# Calculated densities of states near the Fermi level across crystals of space group Pmn2_1

Calculations with LDA in FLEUR MaX-R8.1 supplied the densities of states near the Fermi level shown here for 14 crystals of space group Pmn2_1. Before the calculations, each structure was relaxed with PBEsol. Only the formula is needed for the mean atomic mass, so it is not a result of the calculations.

| crystal | mean atomic mass (u) | DOS within 0.2 eV of the Fermi level (states/eV per atom) |
|---|---|---|
| NiIrGe2 | 99.0 | 0.190 |
| Pt2SiGe | 122.7 | 0.231 |
| CuAg2Sn | 99.5 | 0.260 |
| NiPdGe2 | 77.6 | 0.271 |
| Cu2AgSn | 88.4 | 0.288 |
| CoCuSi2 | 44.7 | 0.356 |
| ZnCuSi2 | 46.3 | 0.373 |
| TiNiGe2 | 63.0 | 0.415 |
| TiCoGe2 | 63.0 | 0.595 |
| TiIrGe2 | 96.3 | 0.609 |
| CrCS | 32.0 | 0.646 |
| TiAl2Pt | 74.2 | 0.674 |
| FeCoB2 | 34.1 | 0.701 |
| VMnP2 | 42.0 | 0.752 |

Values of density of states near the Fermi level range from 0.190 states/eV per atom for NiIrGe2 up to 0.752 states/eV per atom for VMnP2. As a rule, though not always, the entries with a higher density of states near the Fermi level show a lower mean atomic mass. Consider TiIrGe2 and CoCuSi2. Although the density of states near the Fermi level of TiIrGe2 is higher (0.609 states/eV per atom against 0.356 states/eV per atom), its mean atomic mass is higher: 96.3 u against 44.7 u. Crystals that contain nickel, 3 in all, reach a mean density of states near the Fermi level of 0.292 states/eV per atom. The remaining ones come to 0.499 states/eV per atom.